Computed density and lattice parameter a for crystals of space group I-4

We calculate density and lattice parameter a for 11 crystals of space group I-4 with r2SCAN+D3(BJ), running the unnamed code, and list the results below. We take the mean atomic mass from the formula, not from the calculations.

| crystal | density (g/cm³) | a (Å) | mean atomic mass (u) |
|---|---|---|---|
| ZrHfNbVO8 | 7.009 | 4.99 | 45.13 |
| ZrHfSiGeO8 | 6.880 | 4.79 | 41.54 |
| Cu2ZnSnSe4 | 5.734 | 5.67 | 78.38 |
| Ga2CdTe4 | 5.650 | 6.16 | 108.89 |
| InAgGeSe4 | 5.580 | 5.78 | 87.31 |
| SrCaZrTiO6 | 4.862 | 5.55 | 36.28 |
| GaAg2BS4 | 4.770 | 5.59 | 53.06 |
| BeCdSn2P4 | 4.514 | 5.61 | 60.34 |
| Zn2SiGeP4 | 3.860 | 5.39 | 44.42 |
| NbSbS4 | 3.381 | 5.53 | 57.15 |
| NbAsS4 | 3.179 | 5.42 | 49.34 |

The lattice parameter a is largest for Ga2CdTe4 (6.16 Å) and smallest for ZrHfSiGeO8 (4.79 Å). The table shows the lattice parameter a mostly following the mean atomic mass: higher mean atomic mass, larger lattice parameter a. Not every pair follows the pattern. For ZrHfNbVO8 and SrCaZrTiO6, the mean atomic masses are 45.13 u and 36.28 u, so ZrHfNbVO8 has the higher mean atomic mass, yet the lattice parameters a are 4.99 Å and 5.55 Å, and the lattice parameter a of ZrHfNbVO8 is the smaller one. Among these crystals, 3 contain zirconium. Their lattice parameter a averages 5.11 Å, while the rest average 5.64 Å.